We calculated the mean nearest-neighbour distance and ionisation energy of 10 sheets that contain bromine with PBE+D3(BJ), using the unnamed plane-wave code. The results are listed below.

| crystal | form | mean nearest-neighbour distance (Å) | ionisation energy (eV) |
|---|---|---|---|
| CaCdBr4 | single layer | 2.826 | 7.38 |
| CdBr2 | turned 180°, Br over a deeper Br | 2.797 | 7.19 |
| LiBiBr2Cl2 | 5 layers | 2.676 | 6.78 |
| NaLiNb2Br12 | single layer | 2.552 | 6.69 |
| CrBr2 | 4 layers | 2.527 | 4.71 |
| AlBr3 | 2 layers | 2.509 | 6.95 |
| IrBr3 | single layer | 2.500 | 5.70 |
| AuBr | 2 layers | 2.491 | 5.29 |
| Nb2SeS3Br4 | 3 layers | 2.429 | 5.41 |
| HfBrN | single layer | 2.334 | 6.09 |

Of all entries, CaCdBr4 has the highest ionisation energy (7.38 eV) and CrBr2 the lowest ionisation energy (4.71 eV). Crystals with a higher ionisation energy mostly have a larger mean nearest-neighbour distance as well. HfBrN and CrBr2 run counter to this tendency. The ionisation energy of HfBrN (6.09 eV) exceeds that of CrBr2 (4.71 eV), whereas the mean nearest-neighbour distance of HfBrN (2.334 Å) is smaller than that of CrBr2 (2.527 Å).